Crystals of space group P4_2/mmc and their calculated volume per atom and density

The table below lists the volume per atom and density of 13 crystals of space group P4_2/mmc, calculated with PBE in VASP 6.6.1. The mean atomic mass was obtained from the formula and not from the calculations.

| crystal | volume per atom (Å³) | mean atomic mass (u) | density (g/cm³) |
|---|---|---|---|
| KCl | 42.7 | 37.27 | 1.4 |
| S | 35.8 | 32.06 | 1.5 |
| Ca2ScC | 31.8 | 34.28 | 1.8 |
| KSi3 | 23.0 | 30.84 | 2.2 |
| Al2Si | 20.2 | 27.35 | 2.3 |
| NaPS | 20.1 | 28.67 | 2.4 |
| SrYN | 26.2 | 63.51 | 4.0 |
| Ge | 28.0 | 72.63 | 4.3 |
| MgSnN | 19.0 | 52.34 | 4.6 |
| GaAs | 24.6 | 72.32 | 4.9 |
| ZrH | 13.1 | 46.12 | 5.8 |
| TeO | 19.1 | 71.80 | 6.2 |
| Zr2BiN2 | 18.1 | 83.89 | 7.7 |

Crystals with a larger volume per atom tend to have a lower density. An exception is Ge: its volume per atom (28.0 Å³) is larger than that of KSi3 (23.0 Å³), yet its density (4.3 g/cm³) is higher than that of KSi3 (2.2 g/cm³). Although Ge has the larger volume per atom, it is the denser of the two because its atoms are heavier on average, with a mean atomic mass of 72.63 u against 30.84 u for KSi3. Since density is the mean atomic mass divided by the volume per atom, this accounts for the difference entirely. Among the crystals considered, KCl has the largest volume per atom (42.7 Å³) and ZrH the smallest (13.1 Å³).